# Results: gap between filled and empty levels and maximum atomic spin moment for magnesium-doped crystals

I used GPAW with r2SCAN to calculate the gap between filled and empty levels and maximum atomic spin moment of the 6 magnesium-doped crystals in this table.

| crystal | crystal structure | defect | gap between filled and empty levels (eV) | max. spin moment of an atom (μB) |
|---|---|---|---|---|
| Al2O3 | C2/m | Mg-doped, cell of 30 atoms | 0.00 | 0.088 |
| Al2SiO5 | P-1 | Mg-doped, cell of 32 atoms | 0.00 | 0.088 |
| AlN | wurtzite | Mg-doped, cell of 36 atoms | 0.00 | 0.102 |
| ScAlN2 | Cm | Mg-doped, cell of 24 atoms | 0.09 | 0.184 |
| Li3SbS3 | R-3 | Mg-doped, cell of 28 atoms | 0.10 | 0.137 |
| NaAlI4 | Pnma | Mg-doped, cell of 24 atoms | 0.99 | 0.201 |

As a rule in this table, a larger gap between filled and empty levels goes together with a larger maximum atomic spin moment. One pair that does not fit is Mg-doped Li3SbS3 (gap between filled and empty levels 0.10 eV, maximum atomic spin moment 0.137 μB) and Mg-doped ScAlN2 (gap between filled and empty levels 0.09 eV, maximum atomic spin moment 0.184 μB). The gap between filled and empty levels of Mg-doped Li3SbS3 is larger, and still its maximum atomic spin moment is smaller.